### Computed outward shift of the neighbours and maximum shift of a host atom for point defects in crystals that contain silicon

The table below lists the outward shift of the neighbours and maximum shift of a host atom of 14 point defects in crystals that contain silicon, as calculated with Tersoff in LAMMPS 22 Jul 2025.

```
crystal,crystal structure,defect,mean outward shift of neighbours (Å),max. shift of a host atom (Å)
Si7Ge,Amm2,"Si vacancy (site 3 of 5), cell of 31 atoms",-0.62,2.50
Si5Ge2,R3m,"Si vacancy (site 3 of 10), cell of 41 atoms",-0.59,2.48
Si11Ge3,R3m,"Ge vacancy (next to 3 Ge and 1 Si), cell of 41 atoms",-0.60,2.38
Si4Ge,R3m,"Si vacancy (site 7 of 8), cell of 29 atoms",-0.45,1.13
Si5Ge,C2/m,"Ge vacancy, cell of 23 atoms",0.13,0.81
Si7C,Cm,"C-on-Si antisite (site 6 of 7), cell of 32 atoms",-0.03,0.53
SiGe,R3m,"Ge vacancy (next to 1 Ge and 3 Si), +2.4% biaxial strain in the (0001) plane, cell of 31 atoms",0.24,0.28
SiC,Imm2,"C-on-Si antisite, +2.25% biaxial strain in the (110) plane, cell of 32 atoms",-0.28,0.28
Si5Ge3,Pmm2,"Ge vacancy (site 1 of 2), +1.5% biaxial strain in the (001) plane, cell of 31 atoms",0.22,0.23
Si7Ge5,Cm,"Si vacancy (site 4 of 7), cell of 23 atoms",0.14,0.22
Si5Ge7,R3,"Si vacancy (site 3 of 5), cell of 23 atoms",0.15,0.21
SiGe7,Pmm2,"Ge vacancy (site 5 of 5), cell of 31 atoms",0.16,0.21
Si3Ge,R-3m,"Si vacancy (next to 4 Si), cell of 31 atoms",0.19,0.20
SiGe3,R3m,"Si-on-Ge antisite (next to 3 Ge and 1 Si), cell of 28 atoms",-0.03,0.03
```

The outward shift of the neighbours tends to decrease as the maximum shift of a host atom increases. Crystals whose maximum shift of a host atom is larger mostly show a smaller outward shift of the neighbours. One exception is the Ge vacancy in SiGe, compared with the Si-on-Ge antisite in SiGe3. Although the maximum shift of a host atom of the Ge vacancy in SiGe is larger (0.28 Å against 0.03 Å), its outward shift of the neighbours (0.24 Å) is larger than that of the Si-on-Ge antisite in SiGe3 (-0.03 Å).